# Computed values of formation energy, mean nearest-neighbour distance, density and band gap for crystals that contain oxygen

This table holds calculated formation energy, mean nearest-neighbour distance, density and band gap for 6 crystals that contain oxygen. I ran the calculations in CP2K at the PBE level. With PBE, calculated band gaps usually come out smaller than measured values.

| crystal | structure | formation energy (eV/atom) | mean nearest-neighbour distance (Å) | density (g/cm³) | band gap (eV) |
|---|---|---|---|---|---|
| ZrTiO4 | P4/mmm | -3.023 | 2.15 | 5.4 | 1.365 |
| ZrTeO | half-Heusler | -0.792 | 2.77 | 5.9 | 0.584 |
| HfSn3O8 | Cmmm | -1.944 | 2.09 | 7.2 | 1.395 |
| Y4AsClO4 | P2/m | -3.019 | 2.39 | 5.0 | 0.944 |
| NbVMo2O8 | Cmm2 | -2.136 | 1.96 | 5.8 | 0.000 |
| TiSiPb2O6 | Fm-3m | -2.070 | 2.04 | 8.5 | 1.583 |

The density of TiSiPb2O6, 8.5 g/cm³, is the highest in the table, and that of Y4AsClO4, 5.0 g/cm³, is the lowest. In most pairs of crystals, the one with the higher formation energy also has the higher density. One deviation concerns ZrTeO and TiSiPb2O6: with -0.792 eV/atom against -2.070 eV/atom, ZrTeO has the higher formation energy, yet its density, 5.9 g/cm³, is lower than the 8.5 g/cm³ of TiSiPb2O6.